### Single layers that contain sulfur and their electron affinity and band gap

The electron affinity and band gap in this table came from PBE calculations run in GPAW, one for each of the 11 single layers that contain sulfur. We did not relax the structures in these runs. That had been done beforehand with PBE+D3(BJ).

```
crystal     electron affinity (eV)  band gap (eV)
Sb2S3                         4.60          1.353
GaS                           3.74          2.544
SnS2                          5.19          1.574
Hf3TiSe7S                     5.17          0.377
ZrS2                          5.38          0.976
Ga3InSe2S2                    3.79          1.984
PtS2                          4.57          1.794
Cu2WS4                        4.06          1.607
WS2                           3.77          1.920
ZrHf2S6                       5.20          1.157
TiSeS                         5.69          0.469
```

As a tendency rather than a strict rule, the crystals with the larger electron affinities had the smaller band gaps. An exception we marked was ZrS2. Its electron affinity of 5.38 eV was larger than the 5.17 eV of Hf3TiSe7S, but its band gap of 0.976 eV came out larger than the 0.377 eV of Hf3TiSe7S.